**Crystals of space group P-4m2: band gap, longitudinal speed of sound and transverse speed of sound**

The table below lists the band gap, longitudinal speed of sound and transverse speed of sound of 8 crystals of space group P-4m2, calculated with LDA in VASP 6.6.1.

```
crystal,band gap (eV),longitudinal speed of sound (km/s),transverse speed of sound (km/s)
SiSnC2,1.100,7.9,4.8
InBN2,0.905,7.7,4.3
ZrTiNi2Ge2,0.665,6.3,3.5
Ti2NiPtGe2,0.332,5.6,3.0
ZnCdSe2,0.704,4.0,2.0
Cd2TeSe,0.356,3.5,1.6
ZnHg3Te4,0.000,3.0,1.5
CuAgBr2,0.317,3.3,1.1
```

As a rule, though not without exception, a crystal with a larger band gap also has a higher longitudinal speed of sound. An exception: ZnCdSe2 has a larger band gap than ZrTiNi2Ge2 (0.704 eV and 0.665 eV), but the longitudinal speed of sound of ZnCdSe2, 4.0 km/s, is lower than that of ZrTiNi2Ge2, 6.3 km/s. The band gap ranges from 0.000 eV for ZnHg3Te4 to 1.100 eV for SiSnC2.